Crystals of space group Cmmm that contain oxygen: band gaps

The table lists band gaps for 9 crystals of space group Cmmm that contain oxygen, calculated with GLLB-SC in GPAW. All structures had been relaxed with PBEsol before these calculations. The mean atomic mass is fixed by the formula and is not a result of the runs.

| crystal | mean atomic mass (u) | band gap (eV) |
|---|---|---|
| HfGeO4 | 53 | 3.9 |
| ZrHf3O8 | 63 | 6.4 |
| GeSnO4 | 43 | 2.9 |
| ZrHfO4 | 56 | 6.7 |
| Hf3SnO8 | 65 | 4.6 |
| NbInO4 | 45 | 4.3 |
| ZrGeO4 | 38 | 3.7 |
| HfTi3O8 | 38 | 4.0 |
| TiGeO4 | 31 | 3.2 |

- ZrHfO4 has the largest band gap at 6.7 eV. GeSnO4 has the smallest band gap at 2.9 eV.
- Crystals with a larger band gap mostly have a higher mean atomic mass, with some exceptions.
- ZrHfO4 and Hf3SnO8 go against this: ZrHfO4 has the larger band gap (6.7 eV against 4.6 eV) but the lower mean atomic mass (56 u against 65 u).
- Down the group, band gap rises at each step: TiGeO4 3.2 eV, ZrGeO4 3.7 eV, HfGeO4 3.9 eV.